The table lists density of states near the Fermi level and net spin moment per atom for 12 crystals that contain copper. All values were calculated with r2SCAN+rVV10 in VASP. Relaxation of the structures was done separately, with r2SCAN.

| crystal | DOS within 0.2 eV of the Fermi level (states/eV per atom) | net moment per atom (μB) |
|---|---|---|
| CoCu3 (Cu3Au type) | 0.42 | 0.43 |
| BaCuO2 (Pmma) | 0.30 | 0.25 |
| Ni2CuAg (F-43m) | 1.02 | 0.22 |
| CuSnO3 (R-3) | 0.60 | 0.20 |
| CuSnO3 (R32) | 0.50 | 0.20 |
| RbCuCl3 (P6_3/mmc) | 0.61 | 0.20 |
| Al4CoCu2Pt (Cmmm) | 0.22 | 0.13 |
| Zn2CdCuO4 (P3m1) | 0.19 | 0.12 |
| In2CuSnO6 (P-6m2) | 0.10 | 0.12 |
| CdCuSiGeO6 (R3) | 0.31 | 0.10 |
| Ti2Nb2Cu5Ag (P4mm) | 0.63 | 0.10 |
| Ti2Cu5AgMo2 (P4mm) | 0.43 | 0.07 |

Across this table, knowing the density of states near the Fermi level of a crystal says little about its net spin moment per atom. The net spin moment per atom is largest for CoCu3 (0.43 μB). It is smallest for Ti2Cu5AgMo2 (0.07 μB).